# Densities of states near the Fermi level of crystals that contain niobium from calculation

For 8 crystals that contain niobium, we calculated the densities of states near the Fermi level with r2SCAN, using VASP. The results are given below. The crystal structures had been relaxed with PBE+D3(BJ) before these calculations. No calculation enters the mean atomic mass, which is fixed by the chemical formula.

```
crystal	structure	DOS within 0.2 eV of the Fermi level (states/eV per atom)	mean atomic mass (u)
NbReS4	P-6m2	0.556	67.9
NbWTeS3	P3m1	0.452	83.4
Nb2Se3S	P3m1	0.875	75.8
NbWTe2S2	P3m1	0.606	99.3
ScNbPS2	R3m	0.434	46.6
YNbSe4	P2/m	0.150	82.9
NbWSe4	P-6m2	0.436	98.8
ScNbI2N2	P-6m2	0.591	69.9
```

Nb2Se3S has the highest density of states near the Fermi level in the table, and YNbSe4 has the lowest density of states near the Fermi level. Ordering the crystals by mean atomic mass does not produce a recognizable trend in the density of states near the Fermi level. NbWTeS3 and YNbSe4 have nearly the same mean atomic mass (83.4 u and 82.9 u) but clearly different values of the density of states near the Fermi level (0.452 states/eV per atom and 0.150 states/eV per atom).